Below are 6 crystals of three elements. Their longitudinal speed of sound, c-axis thermal expansion coefficient at 300 K, bulk modulus and elastic constant C33 were calculated with PBEsol. The program was VASP.

```
crystal	structure	longitudinal speed of sound (km/s)	c-axis thermal expansion coefficient at 300 K (×10⁻⁶/K)	bulk modulus (GPa)	C33 (GPa)
TaV2N3	R32	8.4	3.8	355.37	901.64
Sc2AlN3	I4/mmm	10.2	4.2	217.45	408.03
GaInP2	R3m	5.3	4.7	73.31	148.87
K4HgP2	R-3m	3.2	9.7	18.02	44.43
ScIn2N3	P-3m1	6.8	10.2	189.70	354.17
NaLaO2	R-3m	4.8	36.1	69.48	76.70
```

No crystal in the table has a bulk modulus above that of TaV2N3, which is 355.37 GPa. No crystal has one below that of K4HgP2, which is 18.02 GPa. Rank the crystals by bulk modulus. The ranking by elastic constant C33 is identical. Group the crystals by whether they contain nitrogen. There are 3 that do, with a mean bulk modulus of 254.17 GPa. The others have a mean bulk modulus of 53.60 GPa.